Calculated maximum gap near the Fermi level, maximum shift of a host atom and outward shift of the neighbours of point defects in crystals that contain arsenic

For 12 point defects in crystals that contain arsenic we collect here the maximum gap near the Fermi level, maximum shift of a host atom and outward shift of the neighbours, obtained from calculations with PBE in VASP 6.6.1.

```
crystal,crystal structure,defect,max. gap near the Fermi level (eV),max. shift of a host atom (Å),mean outward shift of neighbours (Å)
Al4GaAs2P3,Imm2,"As-on-P antisite (next to 4 Al), cell of 30 atoms",1.46,0.071,0.1
AlGa2As2P,Imm2,"Ga-on-Al antisite, cell of 30 atoms",0.98,0.010,0.0
Al2AsP,R3m,"P vacancy, cell of 27 atoms",0.95,0.561,-0.2
Al6Sb2AsP3,C2,"As-on-Sb antisite, cell of 36 atoms",0.92,0.151,-0.1
Al4SbAsP2,Cm,"As-on-P antisite (site 2 of 2), cell of 32 atoms",0.82,0.075,0.1
Al4As3P,Pmm2,"P-on-Al antisite (next to 4 As), cell of 32 atoms",0.62,0.067,0.1
Al4GaSb2As3,R3m,"As-on-Al antisite (site 2 of 4), cell of 30 atoms",0.61,0.161,0.1
Al8AsP7,Pmm2,"P-on-Al antisite (site 1 of 6), cell of 32 atoms",0.60,0.057,0.0
Al3SbAsP,P3m1,"As-on-P antisite, cell of 24 atoms",0.51,0.068,0.1
Al2SbAs,R3m,"As-on-Sb antisite, cell of 28 atoms",0.49,0.148,-0.1
AsPTe3,–,"P vacancy, sheet, cell of 29 atoms",0.39,0.472,0.1
InAs,zinc blende,"As-on-In antisite, cell of 32 atoms",0.29,0.030,0.0
```

Of the crystals in the table, the As-on-P antisite in Al4GaAs2P3 has the largest maximum gap near the Fermi level, at 1.46 eV, and the As-on-In antisite in InAs the smallest, at 0.29 eV. The maximum gap near the Fermi level does not follow the outward shift of the neighbours in any recognisable way across this set. A useful split is between the 3 crystals that contain gallium and the others. The mean maximum gap near the Fermi level is 1.02 eV for the former and 0.62 eV for the latter.